The numbers in this table are calculated, not measured: density of states near the Fermi level, maximum atomic spin moment and degree of spin polarisation near the Fermi level for 11 crystals of space group I4/mmm, from PBE runs in Quantum ESPRESSO 7.5.

```
crystal   DOS within 0.2 eV of the Fermi level (states/eV per atom)  max. spin moment of an atom (μB)  degree of spin polarisation (%)
Ni5Cu3                                                        1.272                             0.469                               58
Sr2RhO4                                                       0.431                             0.572                               51
YFe2B2                                                        0.725                             0.705                               44
Ni2Pd                                                         1.663                             0.780                               78
Ni3Pd2                                                        1.592                             0.792                               72
CoNi2Cu2                                                      1.326                             1.782                               74
FeCo2Ni                                                       0.963                             2.656                               69
Fe3Ni2                                                        0.633                             2.688                               42
Fe3Pt2                                                        0.783                             2.886                               48
Fe3Pd2                                                        0.682                             2.915                               57
CaMn2Pb2                                                      0.777                             3.746                               38
```

In most cases the crystal with the higher degree of spin polarisation near the Fermi level also has the higher density of states near the Fermi level. Not every pair follows it. For Sr2RhO4 the degree of spin polarisation near the Fermi level is 51 % and for CaMn2Pb2 it is 38 %, but the density of states near the Fermi level of Sr2RhO4 (0.431 states/eV per atom) is lower than that of CaMn2Pb2 (0.777 states/eV per atom).